Films that contain aluminium and their mean nearest-neighbour distance and surface energy

The table that follows gathers 14 films that contain aluminium together with their mean nearest-neighbour distance and surface energy. The values are not measured but calculated, with EAM as implemented in LAMMPS.

| crystal | crystal structure | film | mean nearest-neighbour distance (Å) | surface energy (J/m²) |
|---|---|---|---|---|
| AlPt(110) | P4/mmm | 9.1 Å | 2.71 | 0.97 |
| Al4Cu(110) | Immm | 9.0 Å | 2.65 | 0.98 |
| AlAg8(001) | I4/mmm | 8.1 Å | 2.84 | 0.99 |
| Al7Cu(110) | Pmmm | 11.4 Å | 2.76 | 1.00 |
| AlAu4(10-11) | R-3m | 5.1 Å | 2.71 | 1.01 |
| AlAg3(100) | I4/mmm | 4.0 Å | 2.79 | 1.03 |
| TiAl4Cu(010) | Amm2 | 5.9 Å | 2.74 | 1.12 |
| Al4Cu3(100) | C2/m | 4.3 Å | 2.52 | 1.18 |
| AlCuAg2(11-20) | P3m1 | 7.1 Å | 2.66 | 1.21 |
| Al2CuAg(100) | Imm2 | 7.3 Å | 2.68 | 1.28 |
| Al2Cu(101) | I4/mcm | 3.8 Å | 2.53 | 1.30 |
| AlCu(11-20) | R-3m | 9.7 Å | 2.57 | 1.43 |
| Al3Ni(010) | Pnma | 7.3 Å | 2.42 | 1.44 |
| Al2Cu3(001) | C2/m | 8.5 Å | 2.51 | 1.56 |

A higher surface energy goes, in most cases, with a smaller mean nearest-neighbour distance. A counterexample: TiAl4Cu(010) (surface energy 1.12 J/m², mean nearest-neighbour distance 2.74 Å) and Al4Cu(110) (surface energy 0.98 J/m², mean nearest-neighbour distance 2.65 Å). The surface energy of TiAl4Cu(010) is higher, yet its mean nearest-neighbour distance is larger. Of the crystals in the table, Al2Cu3(001) has the highest surface energy, 1.56 J/m², and AlPt(110) the lowest, 0.97 J/m².